## Change in volume per atom and distance to the site's neighbours in point defects in crystals that contain indium

Here we compare 15 point defects in crystals that contain indium. We calculate their change in volume per atom and distance to the site's neighbours with PET-OMat-S, using UPET 0.3.1.

```
crystal       crystal structure                      defect  change in volume (%)  mean distance to neighbours (Å)
GaIn4P5                    Imm2                      10% Se                 1.927                             2.74
In2O3                      R-3c                     16.7% N                 1.867                             2.26
Na5In3O4                   Pmm2                    11.1% Pb                 1.649                             2.59
Al2Ga3InSb6                P3m1                      25% Hg                 1.156                             2.83
AlIn2SbAs2                 P3m1  Te-doped, cell of 24 atoms                 0.768                             2.91
Ti3InC                    Pm-3m                    8.33% Ta                 0.544                             2.18
Al2In5AsP6                 Imm2                      10% Sn                 0.361                             2.56
CrInH2O4                     Pm  Sn-doped, cell of 32 atoms                −0.038                             2.14
In2Ag3Sn                 P4/mmm                    8.33% Li                −0.057                             3.10
La3In8Pb                   Pmmm                    6.25% Cd                −0.229                             3.38
InAs                   wurtzite                    4.17% Si                −0.241                             2.59
Al2Ga3In2As7                 Cm  Zn-doped, cell of 28 atoms                −0.267                             2.49
Ga3In2As5                   R3m                    6.67% Si                −0.436                             2.51
Ca2In8Ag                 P4/mmm  Si-doped, cell of 44 atoms                −0.897                             3.29
InAgS2                     P3m1  Ti-doped, cell of 36 atoms                −0.997                             2.36
```

Knowing the distance to the site's neighbours of a crystal in this table tells us little about its change in volume per atom. For Na5In3O4 with 11.1% Pb and Al2In5AsP6 with 10% Sn, the distance to the site's neighbours is almost equal at 2.59 Å and 2.56 Å, whereas the change in volume per atom comes to 1.649 % and 0.361 %.